Films with (001) faces and their calculated ionisation energy and band gap

We take 10 films with (001) faces and compare their ionisation energy and band gap, calculated with LDA using Quantum ESPRESSO 7.5. The atoms sit where a prior PBEsol relaxation put them.

| crystal | crystal structure | film | ionisation energy (eV) | band gap (eV) |
|---|---|---|---|---|
| SnO2(001) | – | 8 Å, Sn at the surface | 6.8 | 0.506 |
| GaInO3(001) | C2/m | 11.8 Å | 6.9 | 0.561 |
| CsSbO2(001) | C2/c | 9.4 Å | 4.6 | 2.340 |
| AgCl(001) | – | 11 Å, Ag at the surface | 5.7 | 0.818 |
| RbTcO4(001) | I4_1/a | 9.8 Å | 7.8 | 3.583 |
| Cu4Au2S3(001) | – | 8 Å, Au at the surface | 5.0 | 0.809 |
| RuSe2(001) | Pa-3 | 11.9 Å | 5.2 | 0.440 |
| ZrO2(001) | P4_2/mnm | 8.1 Å | 5.5 | 2.984 |
| NbNO(001) | P2_1/c | 7.6 Å | 7.2 | 1.603 |
| Ba2Cl3F(001) | – | 9 Å, F at the surface | 6.4 | 4.820 |

Knowing the ionisation energy here tells you little about the band gap. The highest ionisation energy belongs to RbTcO4(001), at 7.8 eV, and the lowest ionisation energy to CsSbO2(001), at 4.6 eV.